Lattice parameter a, density and formation energy of crystals of space group I-4m2 that contain silver

MACE-MPA-0 calculations in MACE give the lattice parameter a, density and formation energy of the 11 crystals of space group I-4m2 that contain silver listed here.

| crystal | a (Å) | density (g/cm³) | formation energy (eV/atom) |
|---|---|---|---|
| LaNdAg2O4 | 4.7313 | 7.03 | -2.218 |
| TiAg2PbO4 | 4.4061 | 7.76 | -1.361 |
| SmGa3Ag | 4.2612 | 7.80 | -0.471 |
| Ag3Pd3Sb2 | 4.0739 | 10.14 | -0.204 |
| ErCoAgB2 | 3.7150 | 9.44 | -0.101 |
| AlCuAg2 | 3.9286 | 8.15 | -0.037 |
| Cu2AgPt | 3.8152 | 12.35 | -0.011 |
| TlAgSe2 | 3.7062 | 7.54 | 0.017 |
| CuAg2Sn | 4.2139 | 9.27 | 0.054 |
| NiCu2Ag | 3.7443 | 9.23 | 0.139 |
| Cu2AgIr | 3.7586 | 12.59 | 0.308 |

The largest lattice parameter a in the table belongs to LaNdAg2O4, 4.7313 Å, the smallest to TlAgSe2, 3.7062 Å. Formation energy and lattice parameter a tend to move in opposite directions, a higher formation energy mostly paired with a smaller lattice parameter a. Exceptions exist. For CuAg2Sn, the formation energy is 0.054 eV/atom and the lattice parameter a 4.2139 Å, for ErCoAgB2 they are -0.101 eV/atom and 3.7150 Å, so the formation energy of CuAg2Sn is higher while its lattice parameter a is larger. Cu2AgIr is a further exception: its formation energy is higher than that of TlAgSe2 (0.308 eV/atom against 0.017 eV/atom), yet its lattice parameter a is larger (3.7586 Å against 3.7062 Å).